Lattice parameter a and density, calculated for crystals with the bcc structure

The table gives lattice parameter a and density for 9 crystals with the bcc structure, calculated with PBE+D4 in VASP 6.6.1.

| crystal | a (Å) | density (g/cm³) |
|---|---|---|
| Au | 3.2651 | 18.80 |
| Cd | 3.5305 | 8.48 |
| K | 5.2071 | 0.92 |
| Hf | 3.5251 | 13.53 |
| Ag | 3.2477 | 10.46 |
| V | 2.9773 | 6.41 |
| Sc | 3.6409 | 3.09 |
| Ca | 4.3334 | 1.64 |
| Pt | 3.1315 | 21.10 |

At the ends of the lattice parameter a range stand V, with 2.9773 Å, and K, with 5.2071 Å. Crystals with a higher density mostly have a smaller lattice parameter a. Au and V go against this tendency. The density of Au is 18.80 g/cm³ and that of V is 6.41 g/cm³, but the lattice parameter a of Au, 3.2651 Å, is larger than that of V, 2.9773 Å.